**Table of elastic constant C11, bulk modulus, elastic constant C44 and elastic constant C13 for crystals that contain calcium**

For 14 crystals that contain calcium, the elastic constant C11, bulk modulus, elastic constant C44 and elastic constant C13 were calculated with PET-MAD-S 1.6, using UPET, and are given in the following table.

```
crystal     structure  C11 (GPa)  bulk modulus (GPa)  C44 (GPa)  C13 (GPa)
CaHgI3            R3c      25.23                  21        6.7      20.18
Ca4Li2CdHg       R-3m      51.90                  26       15.1      11.67
CaPb2SbP         P3m1      62.16                  28        3.3      15.23
CaAl4PbTe8       P422      36.32                  28       14.8      15.87
Ca2SbCl          P3m1      46.41                  29        2.0      20.02
Ca2AsCl          P3m1      62.43                  36        3.0      22.58
CaWSe4         I4_1/a      66.13                  38       12.2      27.69
Ca2As          I4/mmm      83.11                  45       31.7      22.07
CaCd3Ge        P4/nmm      67.21                  49       12.3      36.43
CaHgF3            R3c      98.37                  57       23.7      45.66
CaAg4SbP          R3m     114.82                  61       13.4      33.84
Ca3Ag3SbP2        P-6     108.11                  62       39.8      37.08
Ca2NF           P-3m1     146.94                  72       12.1      19.10
BaCa2F6         P-3m1     104.73                  74       36.8      53.26
```

With respect to the bulk modulus, the extremes are BaCa2F6 at 74 GPa and CaHgI3 at 21 GPa. Crystals with a higher bulk modulus tend to have a higher elastic constant C11 as well.

The tendency does not hold for BaCa2F6 and CaAg4SbP. With a bulk modulus of 74 GPa, BaCa2F6 exceeds CaAg4SbP (61 GPa), but the elastic constant C11 of BaCa2F6, 104.73 GPa, is lower than that of CaAg4SbP, 114.82 GPa. The 3 crystals that contain fluorine have a mean bulk modulus of 68 GPa. For the remaining crystals the mean is 38 GPa. Calculations of this kind do not establish whether all of these crystals can be made. Some of them exist only on paper.